Calculated gap between filled and empty levels and maximum atomic spin moment of point defects in crystals that contain aluminium

The values in this table come from r2SCAN+rVV10 calculations in the unnamed code and cover the gap between filled and empty levels and maximum atomic spin moment of 10 point defects in crystals that contain aluminium. Before these calculations, we relax all crystal structures with r2SCAN.

```
crystal	crystal structure	defect	gap between filled and empty levels (eV)	max. spin moment of an atom (μB)
Al4AsP3	Amm2	Sn-doped, cell of 48 atoms	0.4	0.118
Sc2AlInO6	R3	Cd-doped, cell of 40 atoms	0.0	0.129
BaAl2O4	P6_322	Zn-doped, cell of 42 atoms	0.0	0.157
ZnAlInO4	Imma	Cd-doped, cell of 28 atoms	0.0	0.162
ScAl2N3	P6_3mc	Sc interstitial, cell of 49 atoms	0.1	0.332
Al2GaInN4	P-42m	In vacancy, cell of 63 atoms	0.7	0.504
AlN	wurtzite	far pair of Na dopants, cell of 48 atoms	0.4	0.582
CrAl3Cd2S8	R-3m	N interstitial, cell of 29 atoms	1.2	2.708
Al2Ga3InN6	Cm	16.7% Mn	0.5	3.245
Al3BN4	Cmc2_1	Fe-doped, cell of 48 atoms	1.6	3.466
```

The 3 crystals that contain oxygen have a mean gap between filled and empty levels of 0.0 eV, the others a mean of 0.7 eV. Ranking the crystals by maximum atomic spin moment and by gap between filled and empty levels gives broadly similar orders, with a larger maximum atomic spin moment usually meaning a larger gap between filled and empty levels. Cd-doped ZnAlInO4 departs from this tendency: its maximum atomic spin moment is larger than that of Sn-doped Al4AsP3 (0.162 μB against 0.118 μB), yet its gap between filled and empty levels is smaller (0.0 eV against 0.4 eV).